Sheets that contain iodine: band gap and energy above the bulk

Here 8 sheets that contain iodine are compared by their band gap and energy above the bulk, each value calculated with r2SCAN+D3(BJ) as implemented in VASP.

```
crystal              form  band gap (eV)  energy above the bulk (J/m²)
Ag2IBr       single layer            2.1                          0.24
YCI              2 layers            0.0                          0.27
CuI              3 layers            2.3                          0.31
Tl2Pt4Bi3I3  single layer            1.4                          0.44
HgI2             2 layers            1.8                          0.21
In2SbI       single layer            0.9                          0.21
SbAsI6           2 layers            2.3                          0.20
SnPbI6           2 layers            1.1                          0.19
```

Within this table, band gap and energy above the bulk show no clear relation.